# Table of maximum atomic spin moment, density of states near the Fermi level, distance to the site's neighbours and change in volume per atom for point defects in crystals that contain oxygen

Below are the maximum atomic spin moment, density of states near the Fermi level, distance to the site's neighbours and change in volume per atom for 7 point defects in crystals that contain oxygen. All values were calculated with PBE using the unnamed code.

<table>
<tr><th>crystal</th><th>crystal structure</th><th>defect</th><th>max. spin moment of an atom (μB)</th><th>DOS within 0.4 eV of the Fermi level (states/eV per atom)</th><th>mean distance to neighbours (Å)</th><th>change in volume (%)</th></tr>
<tr><td>TiTaO4</td><td>I4_1md</td><td>Pb-doped, cell of 36 atoms</td><td>0.56</td><td>0.314</td><td>2.3686</td><td>4.3</td></tr>
<tr><td>Ba2YCu3O8</td><td>P4/mmm</td><td>Eu-doped, cell of 28 atoms</td><td>6.13</td><td>0.549</td><td>2.5852</td><td>-1.2</td></tr>
<tr><td>V2In2S3O3</td><td>C2</td><td>11.1% Cl</td><td>1.43</td><td>0.359</td><td>2.8090</td><td>1.7</td></tr>
<tr><td>LiCo2O4</td><td>P2/m</td><td>12.5% Fe</td><td>1.83</td><td>0.537</td><td>1.8796</td><td>0.3</td></tr>
<tr><td>TiV3O8</td><td>P2/m</td><td>6.25% P</td><td>1.66</td><td>0.457</td><td>1.6428</td><td>9.7</td></tr>
<tr><td>V2AlO4</td><td>I4_1/amd</td><td>Fe-doped, cell of 28 atoms</td><td>3.25</td><td>0.397</td><td>2.1231</td><td>0.1</td></tr>
<tr><td>VO2</td><td>P4_2/mnm</td><td>Hf-doped, cell of 24 atoms</td><td>0.92</td><td>0.458</td><td>2.0738</td><td>3.6</td></tr>
</table>

In most cases, a crystal with a larger change in volume per atom has a smaller maximum atomic spin moment. Compare TiV3O8 with 6.25% P with Hf-doped VO2. The change in volume per atom of TiV3O8 with 6.25% P is larger (9.7 % against 3.6 %), while its maximum atomic spin moment is larger (1.66 μB against 0.92 μB). Of all the crystals listed, Eu-doped Ba2YCu3O8 has the largest maximum atomic spin moment (6.13 μB) and Pb-doped TiTaO4 the smallest (0.56 μB).